**Calculated effective electron mass, formation energy and band gap of crystals that contain strontium**

This table holds calculated effective electron mass, formation energy and band gap for 14 crystals that contain strontium. The method is r2SCAN, and the program is the unnamed code.

| crystal | structure | electron mass (mₑ) | formation energy (eV/atom) | band gap (eV) |
|---|---|---|---|---|
| Sr2H3NO6 | P-62m | 2.48 | -1.695 | 3.4 |
| SrCaCd4As4 | C2/m | 0.07 | -0.767 | 0.7 |
| SrSn2PbO6 | I-42m | 0.39 | -2.025 | 2.2 |
| Sr6ZrO8 | Fm-3m | 0.53 | -3.167 | 4.3 |
| BaSrO4 | Pmmn | 0.59 | -2.081 | 2.9 |
| BaSrTe4O12 | Amm2 | 1.13 | -1.648 | 2.5 |
| Sr2ZrPbO6 | P4/mmm | 0.24 | -2.689 | 1.2 |
| Cs3Sr2PbCl9 | P-3m1 | 0.76 | -2.336 | 5.0 |
| SrCaCd4P4 | C2/m | 0.13 | -0.732 | 1.3 |
| SrCaTi2O6 | Cmmm | 0.61 | -3.429 | 2.3 |
| SrMgO2 | P4/mmm | 0.31 | -2.581 | 2.6 |
| BaSrZrHfO6 | F-43m | 0.51 | -3.601 | 4.0 |
| BaSrZr2O6 | Cmmm | 0.53 | -3.577 | 3.7 |
| Sr2TiPbO6 | P4/mmm | 0.22 | -2.601 | 0.7 |

The 3 entries that contain calcium average 1.4 eV in band gap, against 3.0 eV for all other entries. A larger effective electron mass tends to go with a larger band gap. Compare BaSrTe4O12 with BaSrZrHfO6. With 1.13 mₑ, BaSrTe4O12 has the larger effective electron mass (against 0.51 mₑ), yet its band gap of 2.5 eV is smaller than the 4.0 eV of BaSrZrHfO6. Another exception: Sr2H3NO6 has a larger effective electron mass than Sr6ZrO8 (2.48 mₑ against 0.53 mₑ) and still a smaller band gap (3.4 eV against 4.3 eV).